Computed density and band gap for crystals of space group Imm2 that contain sulfur

For this table we took 12 crystals of space group Imm2 that contain sulfur and ran rev-vdW-DF2 calculations in VASP to get their density and band gap. The mean atomic mass was simply worked out from each formula and was not part of the calculated results.

| crystal | density (g/cm³) | band gap (eV) | mean atomic mass (u) |
|---|---|---|---|
| PtGe3Se2S2 | 6.708 | 0.00 | 79.38 |
| Mo2Se3S | 6.428 | 0.76 | 76.81 |
| W3MoS8 | 6.965 | 0.92 | 75.33 |
| VReW2S8 | 6.779 | 0.57 | 71.78 |
| Mo2SeS3 | 5.486 | 0.82 | 61.18 |
| ReMo3S8 | 5.695 | 0.00 | 60.88 |
| WMo3S8 | 5.635 | 0.87 | 60.68 |
| TaMo3S8 | 5.533 | 0.00 | 60.44 |
| TaNb3S8 | 5.243 | 0.00 | 59.68 |
| VReMo2S8 | 5.417 | 0.62 | 57.13 |
| Zn4SeS3 | 4.671 | 0.00 | 54.58 |
| ZrMo3S8 | 4.701 | 0.00 | 52.96 |

As a tendency rather than a strict rule, the crystals with the higher mean atomic masses also had the higher densities. One exception was PtGe3Se2S2 against W3MoS8. PtGe3Se2S2 had the higher mean atomic mass (79.38 u against 75.33 u), yet its density was lower, 6.708 g/cm³ against 6.965 g/cm³. Even with heavier atoms, PtGe3Se2S2 ended up less dense than W3MoS8, since its volume per atom was 19.650 Å³ and that of W3MoS8 was only 17.959 Å³. Of all the crystals, W3MoS8 had the highest density, 6.965 g/cm³, and Zn4SeS3 had the lowest density, 4.671 g/cm³.